## Volume per atom and formation energy of crystals that contain oxygen

We calculated the volume per atom and formation energy of 6 crystals that contain oxygen with PBEsol. The calculations were run in VASP. The results are in the table.

| crystal | volume per atom (Å³) | formation energy (eV/atom) |
|---|---|---|
| BaCaHfSnO6 (I-4) | 13.44 | -2.89 |
| CrWO6 (P4/mbm) | 12.18 | -1.74 |
| LiMg2Cd3O8 (R3m) | 12.37 | -1.13 |
| MoSn3O8 (Immm) | 12.08 | -1.76 |
| NbO2 (I4_1/a) | 11.50 | -2.68 |
| Ga3InO6 (R-3) | 10.46 | -1.85 |

In the table, the formation energy ranges from -2.89 eV/atom for BaCaHfSnO6 to -1.13 eV/atom for LiMg2Cd3O8. So LiMg2Cd3O8 has the highest formation energy and BaCaHfSnO6 the lowest formation energy. In this table, the volume per atom and the formation energy do not seem to be related.